### The volume per atom, density of states near the Fermi level and Fermi velocity of crystals that contain molybdenum

We calculated the volume per atom, density of states near the Fermi level and Fermi velocity of 11 crystals that contain molybdenum. The calculations used LDA and were run in Quantum ESPRESSO.

| crystal | volume per atom (Å³) | DOS within 0.2 eV of the Fermi level (states/eV per atom) | mean Fermi velocity (×10⁵ m/s) |
|---|---|---|---|
| TaMoN2 (P-3m1) | 10.01 | 0.4 | 6.290 |
| MoC (rock salt) | 10.03 | 0.6 | 6.027 |
| HfMoN (P3m1) | 13.19 | 0.3 | 5.964 |
| ScCrMo2 (P2/m) | 14.76 | 1.0 | 3.616 |
| HfCrMo2 (P2/m) | 15.05 | 0.8 | 4.636 |
| AgMo3 (Cu3Au type) | 15.06 | 0.6 | 6.413 |
| ZrCrMo2 (P2/m) | 15.17 | 0.8 | 4.902 |
| WMo2 (Fmmm) | 15.18 | 0.5 | 7.938 |
| MoAs (I4_1md) | 15.66 | 0.7 | 3.524 |
| TaMo2 (Fmmm) | 15.66 | 0.5 | 8.130 |
| ZrMoSi2 (R-3m) | 16.62 | 0.6 | 3.382 |

No clear link between the Fermi velocity and the volume per atom appears in these results. Of all crystals in the table, ZrMoSi2 has the largest volume per atom and TaMoN2 the smallest. The Fermi velocity of TaMoN2 is 6.290 ×10⁵ m/s, close to the 6.413 ×10⁵ m/s of AgMo3. The volume per atom, however, is 10.01 Å³ for TaMoN2 and 15.06 Å³ for AgMo3.